# Calculated ionisation energy and electron affinity of films with (11-20) faces

For 8 films with (11-20) faces, the ionisation energy and electron affinity were calculated with BLYP, using SIESTA 5.4.2, and are collected in the following table. The calculations were done on structures that had previously been relaxed with r2SCAN.

\begin{tabular}{lrrrr}
\hline
crystal & crystal structure & film & ionisation energy (eV) & electron affinity (eV) \\
\hline
Si6GeC(11-20) & R3m & 3.7 Å & 4.477 & 3.9 \\
NaYS2(11-20) & R-3m & 6.0 Å & 4.016 & 2.5 \\
SnPb4Te3S2(11-20) & R-3m & 8.8 Å & 4.248 & 3.2 \\
AlGa2In2Sb5(11-20) & R3m & 4.5 Å & 4.461 & 3.3 \\
NaNbO3(11-20) & R3c & 8.2 Å & 6.786 & 3.9 \\
NaCrS2(11-20) & R-3m & 8.8 Å & 3.803 & 3.7 \\
GaAlAs2(11-20) & R3m & 6.0 Å & 4.891 & 4.4 \\
Cu2AsCl(11-20) & P3m1 & 5.0 Å & 4.480 & 4.4 \\
\hline
\end{tabular}

A tendency can be seen for the ionisation energy to be higher where the electron affinity is larger. An exception is seen with NaCrS2(11-20) and SnPb4Te3S2(11-20): NaCrS2(11-20) has the larger electron affinity (3.7 eV against 3.2 eV), yet its ionisation energy (3.803 eV) is lower than that of SnPb4Te3S2(11-20) (4.248 eV).